Here we look at 16 crystals that contain silver. Their band gap and formation energy were calculated with HSE06 in the unnamed plane-wave code and are given in the table. These calculations say nothing about whether every crystal here can be synthesised. Some of them are known only from calculations.

```
crystal           structure  band gap (eV)  formation energy (eV/atom)
TiAlAg2                Cmcm            0.0                     -0.0102
Al2AgAu                  Pm            0.0                     -0.2235
Ni4AgSn2Sb           I4/mmm            0.0                      0.1499
In2Ag          antifluorite            0.0                     -0.0391
Al5Ag                P4/mmm            0.0                     -0.0047
InAg7                 Fm-3m            0.0                     -0.0444
Cu2AgSn                Amm2            0.0                      0.0152
Ag7AuSn                Imm2            0.0                     -0.0270
AgAuPdSn2              P3m1            0.0                     -0.1919
Ag5Pt3                 R-3m            0.0                     -0.0413
CuAg5Sn6                R-3            0.0                      0.0809
InAgS2                 R-3m            1.0                     -0.4729
Ga2CuAgTe2SeS            P1            1.3                     -0.4908
Mg2GaAgTe4            I-42m            2.1                     -0.7130
CdCuAgSiS4              I-4            2.1                     -0.6118
Al2GaAg3S6             P31m            2.5                     -0.7150
```

Ni4AgSn2Sb has the highest formation energy here, 0.1499 eV/atom, while Al2GaAg3S6 has the lowest formation energy, -0.7150 eV/atom. On the whole, the band gap goes down as the formation energy goes up: where the formation energy is higher, the band gap tends to be smaller.